### Computed band gaps for a set of crystals that contain oxygen

The table below lists the band gaps of 16 crystals that contain oxygen, calculated with HISS in the unnamed code. Prior to these calculations, the geometries were relaxed with r2SCAN. The values of the mean atomic mass derive from the formula of each crystal, not from the calculations.

```
crystal    structure  band gap (eV)  mean atomic mass (u)
LiNbO3           R3c           5.82                  29.6
V2O5            Pmmn           4.18                  26.0
BiVO4         I4_1/a           3.78                  54.0
MgAl2O4       spinel           8.37                  20.3
SrLaFe2O5     P4/mmm           0.00                  46.5
SiO2        P4_12_12           8.56                  20.0
Sr3Ru2O7      I4/mmm           0.00                  48.1
Sr2TiO4       I4/mmm           4.25                  41.0
Sr2AlO4       I4/mmm           0.00                  38.0
LaYV2O8          I-4           5.13                  38.1
La3ZrO         Pm-3m           0.00                 104.8
ZrTiN2O         I4mm           2.71                  36.6
LiTaO2      P6_3/mmc           3.01                  55.0
Sr3MgO         Pm-3m           0.00                  60.6
ScInO3           R32           5.44                  41.6
Ge2N2O        Cmc2_1           5.41                  37.9
```

The band gap tends to be smaller where the mean atomic mass is higher, although the trend is not strict. One departure from the trend involves BiVO4 and Sr2AlO4: BiVO4 has the higher mean atomic mass of the two (54.0 u versus 38.0 u) but the larger band gap (3.78 eV versus 0.00 eV). Another departure concerns ScInO3, whose mean atomic mass of 41.6 u exceeds the 36.6 u of ZrTiN2O, while its band gap of 5.44 eV is larger than the 2.71 eV obtained for ZrTiN2O.